Here are 9 crystals that contain antimony, each with its band gap, effective electron mass and effective hole mass as calculated with r2SCAN in VASP.

| crystal | band gap (eV) | electron mass (mₑ) | hole mass (mₑ) |
|---|---|---|---|
| Ga2In2SbAsP2 (Pm) | 0.3 | 0.06 | 0.12 |
| B5Sb2AsP2 (R3m) | 0.5 | 0.30 | 0.24 |
| K6SbPTe8 (Amm2) | 0.6 | 0.52 | 1.05 |
| Al2GaIn2SbAs4 (Cm) | 0.8 | 0.06 | 0.14 |
| Al4SbP3 (P-43m) | 0.9 | 0.25 | 0.30 |
| Li6SbAs (P4/mmm) | 1.3 | 0.37 | 0.33 |
| Sn2Sb2O7 (Fd-3m) | 2.4 | 0.40 | 2.57 |
| Cs2NaSbCl6 (Fm-3m) | 3.4 | 0.60 | 2.21 |
| LuSbO3 (R-3) | 3.4 | 0.65 | 3.16 |

Averaged over the 4 crystals that contain arsenic, the effective electron mass is 0.20 mₑ. For the others it is 0.48 mₑ. On the whole, the effective hole mass and the effective electron mass rise together, though not in every case. Al4SbP3 and B5Sb2AsP2 go against this. Al4SbP3 has the larger effective hole mass (0.30 mₑ against 0.24 mₑ), yet its effective electron mass is smaller (0.25 mₑ against 0.30 mₑ).